## Computed defect formation energy and maximum shift of a host atom for point defects in crystals that contain aluminium

What we had here were 7 point defects in crystals that contain aluminium, and for each of them we calculated the defect formation energy and maximum shift of a host atom with PBEsol, using VASP.

\begin{tabular}{lrrrr}
\hline
crystal & crystal structure & defect & defect formation energy (eV) & max. shift of a host atom (Å) \\
\hline
AlIn2P2N & P3m1 & P-on-N antisite, cell of 24 atoms & -0.79 & 0.38 \\
AlAuO2 & R-3m & Au vacancy, cell of 27 atoms & 0.11 & 0.07 \\
Al4GaInN6 & P3m1 & In-on-Al antisite (site 1 of 4), cell of 36 atoms & 3.13 & 0.21 \\
AlGaIn2O6 & R3 & In-on-Al antisite, cell of 40 atoms & 3.88 & 0.22 \\
HfAlNi & P-62m & Ni vacancy (6-fold site), cell of 26 atoms & 1.67 & 0.26 \\
Al2Ga2Sb3P & R3m & P vacancy, cell of 31 atoms & 2.39 & 0.89 \\
AlGa3As3P & R3m & P-on-As antisite (next to 1 Al and 3 Ga), cell of 32 atoms & -0.18 & 0.08 \\
\hline
\end{tabular}

We looked for a link between defect formation energy and maximum shift of a host atom and, for these crystals, did not find a clear one. The highest defect formation energy in the table belonged to the In-on-Al antisite in AlGaIn2O6 (3.88 eV), and the lowest defect formation energy belonged to the P-on-N antisite in AlIn2P2N (-0.79 eV). The 4 crystals that contain gallium had a mean defect formation energy of 2.31 eV, compared with 0.33 eV for the others.

Each defect was neutral, and its energy counted atoms as exchanged with the pure elements.